### Results for crystals of three elements: formation energy and volume per atom

Calculations with LDA in GPAW 26.7.0 gave the formation energy and volume per atom of the 14 crystals of three elements listed here. The mean atomic mass followed from the formula and was not part of the calculated results.

| crystal | structure | formation energy (eV/atom) | mean atomic mass (u) | volume per atom (Å³) |
|---|---|---|---|---|
| YAg3C | Pm-3m | 0.5053 | 85 | 16.30 |
| SiGe3C | Cm | 0.3185 | 52 | 16.96 |
| AlCuRu | half-Heusler | 0.2361 | 64 | 14.32 |
| Al6NiCu | P-6m2 | -0.1253 | 36 | 14.47 |
| GeSnTe2 | Cm | -0.1774 | 112 | 27.61 |
| Fe3RhN | Pm-3m | -0.1917 | 57 | 10.21 |
| AlCuTe2 | P3m1 | -0.2320 | 86 | 26.13 |
| ScAl4Ni3 | Im-3m | -0.3330 | 41 | 13.14 |
| Al6As5N | P31m | -0.5771 | 46 | 19.68 |
| GaInS2 | P6_3mc | -0.6421 | 62 | 22.73 |
| VCu3S4 | P-43m | -0.7025 | 46 | 18.12 |
| HfPbS3 | Pnma | -1.2714 | 96 | 22.06 |
| SrHfN2 | R-3m | -1.7200 | 74 | 13.67 |
| SiGeO4 | I4_1md | -2.5282 | 27 | 8.50 |

Of all entries, the formation energy of YAg3C was highest (0.5053 eV/atom), and that of SiGeO4 was lowest (-2.5282 eV/atom). The mean atomic mass showed no clear dependence on formation energy across the table.